### Maximum atomic spin moment, formation energy and volume per atom for crystals that contain chromium

The table below lists the maximum atomic spin moment, formation energy and volume per atom of 16 crystals that contain chromium. All values were calculated with PBE+U in VASP.

```
crystal	structure	max. spin moment of an atom (μB)	formation energy (eV/atom)	volume per atom (Å³)
Cr2ReO6	P4_2/mnm	3.00	-2.21	10.8
VCrPbO4	Pnma	3.00	-2.09	12.0
Ca3MgCrO6	C2/c	2.03	-2.95	12.0
SrCaCr2F10	I4/mmm	2.93	-3.32	12.2
Sr2CrMoO6	P-1	2.84	-2.73	12.5
Sr4CrIr3O12	P-1	2.85	-2.18	12.5
Cr3In4FeO8	R-3m	4.26	-1.75	13.4
Ca6Y2Cr4O15	C2	2.92	-2.94	13.7
Cr4Bi2O9	Pbam	3.05	-1.97	13.8
Mg2CrAs2O9	Iba2	2.21	-2.15	14.7
Na8CrO6	P6_3cm	1.98	-1.71	14.9
V3CrCdO10	C2/m	2.86	-2.21	15.5
KCrSiO4	P2_1	2.87	-2.57	15.6
CsCrFeF6	Imma	3.78	-2.98	16.7
CsCrF5	Pmc2_1	2.02	-2.91	18.6
Cs2RbCr2F9	P6_3/mmc	2.89	-3.11	19.0
```

For this set of crystals, there is no clear link between the maximum atomic spin moment and the volume per atom. V3CrCdO10 and Cs2RbCr2F9 are close in maximum atomic spin moment, 2.86 μB against 2.89 μB, yet they differ clearly in volume per atom, 15.5 Å³ against 19.0 Å³.